Calculated values of mean nearest-neighbour distance and shear modulus for crystals of four elements

The following table reports calculated mean nearest-neighbour distance and shear modulus for 10 crystals of four elements, obtained with SevenNet-0+D3(BJ) in SevenNet.

```
crystal             mean nearest-neighbour distance (Å)  shear modulus (GPa)
Bi2Sb2Te5Se (C2/m)                               3.0272                11.46
KNa4AgSb2 (R-3m)                                 3.0010                 5.25
LuTlAsCl (R3m)                                   2.8333                13.86
AlGa4As4P (R3m)                                  2.4225                28.61
Ca2HfSnO6 (C2/m)                                 2.1166                75.85
Al2Ga3InN6 (P31m)                                1.9322                89.94
Y4HfSi3O14 (R-3m)                                1.9183               101.33
AlInCu2O4 (P-3m1)                                1.9080                37.23
HfSiGe2O8 (C2/m)                                 1.8569               121.62
Li2AlGaO4 (C222_1)                               1.8224                39.32
```

The mean nearest-neighbour distance and the shear modulus are inversely correlated: where the mean nearest-neighbour distance is larger, the shear modulus is usually lower. Comparing Y4HfSi3O14 and Li2AlGaO4 shows a deviation from this behaviour, since Y4HfSi3O14 combines a larger mean nearest-neighbour distance (1.9183 Å against 1.8224 Å) with a shear modulus that is higher (101.33 GPa against 39.32 GPa). Ca2HfSnO6 and AlInCu2O4 provide another counterexample, since Ca2HfSnO6 combines the larger mean nearest-neighbour distance of the two (2.1166 Å vs. 1.9080 Å) with a shear modulus that is higher than that of AlInCu2O4 (75.85 GPa vs. 37.23 GPa). A comparison of HfSiGe2O8 and Li2AlGaO4 reveals a clear difference in shear modulus (121.62 GPa and 39.32 GPa) despite nearly equal values of the mean nearest-neighbour distance (1.8569 Å and 1.8224 Å).